Here we have 9 films that contain oxygen. For each one, the band gap, electron affinity and ionisation energy were calculated with PBE in GPAW. One point on the geometry. The structures come from an earlier relaxation with r2SCAN.

```
crystal,crystal structure,film,band gap (eV),electron affinity (eV),ionisation energy (eV)
HfO2(100),P4_2/nmc,3.6 Å,4.0,2.141,6.097
ScTaO4(100),I-4m2,3.9 Å,4.1,3.241,7.302
GeO2(101),rutile,4.8 Å,3.6,4.422,7.995
TiO2(10-11),P6_222,3.9 Å,2.6,4.714,7.299
Ta2O5(010),Cmmm,13.1 Å,0.8,4.794,5.588
CdO(110),zinc blende,10.8 Å,0.4,5.203,5.651
SnSiO4(010),Cmmm,16.1 Å,1.5,5.447,6.958
Au2O3(010),Fdd2,12.8 Å,0.3,5.764,6.043
MgSb2O6(100),P4_2/mnm,4.7 Å,1.9,6.057,7.973
```

In the table, ScTaO4(100) has the largest band gap. That value is 4.1 eV. At the other end sits Au2O3(010), with 0.3 eV. Now compare the band gap with the electron affinity. Crystals whose band gap is larger mostly have a smaller electron affinity. This is a tendency, not a strict rule. Compare MgSb2O6(100) with CdO(110). The band gap is 1.9 eV for MgSb2O6(100) and 0.4 eV for CdO(110). The electron affinity is 6.057 eV for MgSb2O6(100) and 5.203 eV for CdO(110). So here the trend breaks, since the electron affinity of MgSb2O6(100) is larger.